Calculated formation energy, effective electron mass and volume per atom for crystals that contain barium

Each row is one of 9 crystals that contain barium. The columns give the formation energy, effective electron mass and volume per atom. These are calculated values, obtained with PBE in SIESTA 5.4.2. Some of these crystals exist only on paper. The calculations do not show which ones can be made.

| crystal | formation energy (eV/atom) | electron mass (mₑ) | volume per atom (Å³) |
|---|---|---|---|
| Ba3HfSn2O9 (P4/mmm) | -2.601 | 0.20 | 14.92 |
| BaSrZrPbO6 (F-43m) | -2.602 | 0.36 | 15.53 |
| Ba3SrIn4O10 (P1) | -2.213 | 0.24 | 17.38 |
| BaZrSnPbO6 (Pmm2) | -2.452 | 0.42 | 14.86 |
| Ba2TaSbO6 (R-3) | -2.589 | 0.44 | 15.89 |
| BaCaPI (Pmm2) | -1.264 | 0.35 | 44.93 |
| BaHf2PbO6 (Pmm2) | -3.104 | 0.91 | 14.74 |
| Ba2ZnO3 (C2/c) | -2.367 | 0.35 | 17.99 |
| Ba2TaGaO6 (P4/mmm) | -2.776 | 0.43 | 13.77 |

As a rule of thumb, a larger volume per atom comes with a higher formation energy in this table. Some crystals do not follow it. The trend does not hold for BaSrZrPbO6 and BaZrSnPbO6. Volume per atom: 15.53 Å³ for BaSrZrPbO6, 14.86 Å³ for BaZrSnPbO6. Formation energy: -2.602 eV/atom for BaSrZrPbO6, -2.452 eV/atom for BaZrSnPbO6. So BaSrZrPbO6 has the larger volume per atom, but its formation energy is lower. The formation energy is highest for BaCaPI and lowest for BaHf2PbO6. The values are -1.264 eV/atom and -3.104 eV/atom.